## Maximum gap near the Fermi level and substitution energy of point defects in crystals that contain aluminium

Here you find 10 point defects in crystals that contain aluminium with their maximum gap near the Fermi level and substitution energy, all calculated with PBE using VASP.

```
crystal,crystal structure,defect,max. gap near the Fermi level (eV),substitution energy (eV)
Al3GaIn2N6,P3m1,"Si-doped, cell of 36 atoms",0.4,1.6
YAl2N3,P-3m1,"Zr-doped, cell of 24 atoms",0.5,-1.1
AlGa2As3,I-4m2,"Si-doped, cell of 30 atoms",0.5,1.4
AlB2P3,Cmc2_1,"Hg-doped, cell of 72 atoms",1.0,2.5
Al4AsP3,P-4m2,"C-doped, +1.5% biaxial strain in the (001) plane, cell of 32 atoms",1.2,2.8
GaAlP2,R3m,"Ge-doped, cell of 28 atoms",1.6,2.1
Al2SeS,–,"Br-doped, sheet, cell of 36 atoms",1.9,1.1
ScAl2N3,P-3m1,"C-doped, cell of 36 atoms",1.9,4.5
MgAlGaO4,Imma,"Na-doped, cell of 28 atoms",3.4,4.6
Al2O3,R-3c,"H-doped, cell of 40 atoms",5.2,8.0
```

On the whole, substitution energy rises with maximum gap near the Fermi level in this table, though not in every case. Compare Br-doped Al2SeS with Hg-doped AlB2P3: with maximum gap near the Fermi level values of 1.9 eV and 1.0 eV, the maximum gap near the Fermi level of Br-doped Al2SeS is larger. Its substitution energy, however, is lower, at 1.1 eV against 2.5 eV. I treat the defects as neutral and take the pure elements as the source and sink for exchanged atoms.